For 10 crystals that contain cobalt, the table gives the maximum zone-centre phonon frequency without LO shift, shear modulus and minimum optical phonon frequency. The calculations used PET-OMAD-S as implemented in UPET. The mean atomic mass needs no calculation. It follows from the formula.

```
crystal,structure,"max. phonon at Γ, no LO shift (cm⁻¹)",shear modulus (GPa),min. optical phonon at Γ (cm⁻¹),mean atomic mass (u)
CoHgPd2O4,C2/m,678,43.5,28.4,67
In2CoAg3O6,C2/m,590,36.7,50.9,59
Co2PtSnO4,C2/m,622,91.9,73.4,62
Al3Co,P4/mmm,311,39.9,106.8,35
CoBi,NiAs type,223,56.2,108.2,134
CoSb,NiAs type,271,69.1,156.5,90
ZrCoBi,half-Heusler,220,66.0,178.3,120
AlCoCu2,P4/mmm,327,78.7,180.0,53
VCoSi,half-Heusler,366,102.3,314.7,46
CoSi2,fluorite,339,84.2,330.6,38
```

The shear modulus tends to be higher in crystals whose minimum optical phonon frequency is higher. ZrCoBi and Co2PtSnO4 go against this tendency. The minimum optical phonon frequency of ZrCoBi is higher (178.3 cm⁻¹ against 73.4 cm⁻¹), yet its shear modulus is lower (66.0 GPa against 91.9 GPa). The highest shear modulus in the table is that of VCoSi, 102.3 GPa. The lowest is that of In2CoAg3O6, 36.7 GPa. These calculations do not show whether all of these crystals can be made. Some exist only on paper.